# Defect formation energy and maximum shift of a host atom across hafnium interstitials

Here are 11 hafnium interstitials, each with its defect formation energy and maximum shift of a host atom. The numbers come from calculations with MACE-MPA-0, run in MACE.

| crystal | crystal structure | defect | defect formation energy (eV) | max. shift of a host atom (Å) |
|---|---|---|---|---|
| HfZn4SiO8 | I-4 | Hf interstitial, cell of 29 atoms | 0.669 | 1.79 |
| Zr2HfTiO8 | I-4 | Hf interstitial, cell of 25 atoms | 1.726 | 0.57 |
| HfTiPb2O6 | P4mm | Hf interstitial, cell of 31 atoms | 1.964 | 1.03 |
| HfVN2 | P-6m2 | Hf interstitial, cell of 33 atoms | 2.820 | 0.26 |
| ZrHfO4 | I4_1/a | Hf interstitial, cell of 25 atoms | 3.793 | 2.39 |
| ThHf2O6 | P-31m | Hf interstitial, cell of 28 atoms | 4.022 | 0.41 |
| Hf | fcc | Hf interstitial, cell of 28 atoms | 4.252 | 1.23 |
| Hf3NbO8 | Pmm2 | Hf interstitial, cell of 25 atoms | 4.544 | 0.62 |
| Hf2PN | R-3m | Hf interstitial, cell of 29 atoms | 6.084 | 0.67 |
| Hf4BC3 | Pm-3m | Hf interstitial, cell of 33 atoms | 7.903 | 0.60 |
| ZrHfCN | R3m | Hf interstitial, cell of 29 atoms | 10.250 | 1.86 |

Knowing the defect formation energy of a crystal here says little about its maximum shift of a host atom. The Hf interstitial in ZrHfO4 has the largest maximum shift of a host atom in the table. The smallest belongs to the Hf interstitial in HfVN2. Crystals that contain zirconium number 3 here. They have a mean maximum shift of a host atom of 1.61 Å, while the others have one of 0.83 Å.